Computed formation energy and band gap of crystals that contain rubidium

Calculated here with PBE in GPAW 26.7.0: formation energy and band gap of 8 crystals that contain rubidium, one row per crystal. The mean atomic mass follows from the formula alone and is not an output of the runs.

```
crystal	structure	mean atomic mass (u)	formation energy (eV/atom)	band gap (eV)
Rb3PtO2	P4_2/mnm	81	-0.901	0.00
Rb5Ag3	P3m1	94	0.094	0.00
Rb2Cd8As3P3	P2/m	87	-0.227	0.00
Rb6BiAs	P4/mmm	100	-0.260	0.00
RbGa3	I-4m2	74	-0.157	0.17
Rb2Ge2I3Cl3	Pmmm	80	-1.096	0.24
Rb2PdC2	P-3m1	60	-0.022	1.54
RbF	rock salt	52	-2.647	5.52
```

On the whole, mean atomic mass and band gap move in opposite directions. Where the mean atomic mass is higher, the band gap is mostly smaller. Not every pair follows the tendency. The mean atomic mass of Rb2Ge2I3Cl3 is higher than that of RbGa3 (80 u versus 74 u), while its band gap of 0.24 eV is larger than the 0.17 eV of RbGa3. Band gaps calculated with PBE are usually smaller than measured ones.